# Table of distance to the site's neighbours and change in volume per atom for point defects in crystals that contain phosphorus

Distance to the site's neighbours and change in volume per atom were calculated for 10 point defects in crystals that contain phosphorus with CHGNet 0.3.0 in the chgnet package and are collected below.

```
crystal      crystal structure                                                             defect  mean distance to neighbours (Å)  change in volume (%)
LiHgP                      R3m  Cu-doped, +3% biaxial strain in the (111) plane, cell of 24 atoms                            2.432                 -2.93
Ga2AsP                      Cm                                                              25% S                            2.466                  0.46
Al5Sb2As2P                  Cm                                         Ge-doped, cell of 30 atoms                            2.503                 -1.35
GaP                zinc blende                                         In-doped, cell of 32 atoms                            2.538                  1.30
AlP                   wurtzite                                                           12.5% Sn                            2.550                  1.92
Ga2In4Sb3P3               Pmm2                                         Si-doped, cell of 24 atoms                            2.557                 -2.35
In4Sb2AsP                   Cm                      25% Si, +3% biaxial strain in the (001) plane                            2.567                 -3.29
Al2AsP                     R3m                                         Se-doped, cell of 32 atoms                            2.601                  0.63
Al4As3P                   Amm2                                         Te-doped, cell of 64 atoms                            2.738                  0.99
CaCd2P2                  P-3m1                                         Si-doped, cell of 30 atoms                            2.819                  0.13
```

The largest distance to the site's neighbours belongs to Si-doped CaCd2P2 (2.819 Å) and the smallest to Cu-doped LiHgP (2.432 Å). Change in volume per atom and distance to the site's neighbours show no consistent trend here.